Mean nearest-neighbour distance and maximum zone-centre phonon frequency without LO shift for a set of crystals of three elements: calculated values

The table below lists the mean nearest-neighbour distance and maximum zone-centre phonon frequency without LO shift of 10 crystals of three elements, calculated with PET-MAD-S 1.6 in UPET.

| crystal | mean nearest-neighbour distance (Å) | max. phonon at Γ, no LO shift (cm⁻¹) |
|---|---|---|
| In2SbP (P4/mmm) | 2.91 | 181 |
| Zr2N2O (P2_1/m) | 2.08 | 682 |
| TiAl2Mo (P3m1) | 2.76 | 384 |
| Al4SbAs3 (P-43m) | 2.50 | 379 |
| Sb2TeS2 (I4/mmm) | 2.86 | 291 |
| CdHg3Se4 (P-43m) | 2.67 | 172 |
| Cu3SbS4 (I-43m) | 2.48 | 415 |
| Si3Pb3N8 (R3) | 1.83 | 941 |
| WTeO6 (P4/mbm) | 1.90 | 1022 |
| MoTeSe6 (Pmm2) | 2.47 | 402 |

Across the table, the mean nearest-neighbour distance tends to decrease as the maximum zone-centre phonon frequency without LO shift increases, though not in every case. The tendency does not hold for Sb2TeS2 and CdHg3Se4: with 291 cm⁻¹ the maximum zone-centre phonon frequency without LO shift of Sb2TeS2 is higher than the 172 cm⁻¹ of CdHg3Se4, while the mean nearest-neighbour distance of Sb2TeS2, 2.86 Å, is larger than that of CdHg3Se4, 2.67 Å.